# Maximum atomic spin moments of crystals of three elements

Using SCAN in VASP 6.6.1, maximum atomic spin moments were calculated for 19 crystals of three elements, and the table gives the results. All structures come from an earlier relaxation with r2SCAN, a different method. Mean atomic masses are taken from the formula and are not results of the calculations.

```
crystal   structure  max. spin moment of an atom (μB)  mean atomic mass (u)
MnAl2O4      spinel                               4.5                 24.70
GaFeO3          R3c                               4.2                 34.71
AlFeO3          R3c                               4.1                 26.16
MnFe2O4      spinel                               4.1                 32.95
MnCu2Sn        Cmcm                               3.9                 75.19
Sr2Mn2O5       Pbam                               3.6                 40.57
Rb2CoF6       Fm-3m                               3.5                 38.21
Hf3CrN4      P4/mmm                               2.9                 80.44
TlCoF3       P4/mmm                               2.8                 64.06
KCoF3        P4/mmm                               2.8                 31.01
CrCo2Ge     Heusler                               2.2                 60.62
TaCrN2         P3m1                               2.2                 65.24
VWO4           Pnc2                               2.1                 49.80
Cs2MoBr6      Fm-3m                               1.8                 93.47
V3WO8          C2/m                               1.6                 38.72
Co3NiGe2         Pm                               1.3                 63.46
NaNiO2         C2/m                               0.9                 28.42
CaCo2As2     I4/mmm                               0.8                 61.56
Ti3CrN4      P4/mmm                               0.4                 31.45
```

Here, knowing the mean atomic mass of a crystal says little about its maximum atomic spin moment. A mean maximum atomic spin moment of 4.1 μB belongs to the 3 crystals that contain iron. For the remaining crystals it is 2.3 μB.